Formation energy, elastic constant C44 and volume per atom of crystals that contain indium

What follows are calculated formation energy, elastic constant C44 and volume per atom for 9 crystals that contain indium. I did the calculations in VASP 6.6.1 at the r2SCAN+rVV10 level.

| crystal | formation energy (eV/atom) | C44 (GPa) | volume per atom (Å³) |
|---|---|---|---|
| InN (zinc blende) | -0.17 | 83 | 15.5 |
| InN (wurtzite) | -0.18 | 50 | 15.5 |
| InBSbP (R3m) | 0.04 | 39 | 21.7 |
| InAlSb2 (P-4m2) | -0.20 | 34 | 31.9 |
| InSb (zinc blende) | -0.20 | 30 | 34.8 |
| InAs (wurtzite) | -0.35 | 23 | 28.2 |
| InSb (wurtzite) | -0.19 | 17 | 34.8 |
| InGeTe3 (P-31m) | -0.26 | 9 | 32.0 |
| InSiTe3 (P-31m) | -0.29 | 8 | 31.4 |

I get the highest elastic constant C44 for InN (zinc blende) (83 GPa) and the lowest elastic constant C44 for InSiTe3 (8 GPa). As far as I can see, formation energy and elastic constant C44 tend to rise together here. An exception I noticed is InGeTe3: its formation energy of -0.26 eV/atom is above the -0.35 eV/atom of InAs, but its elastic constant C44, 9 GPa, is lower than the 23 GPa I get for InAs.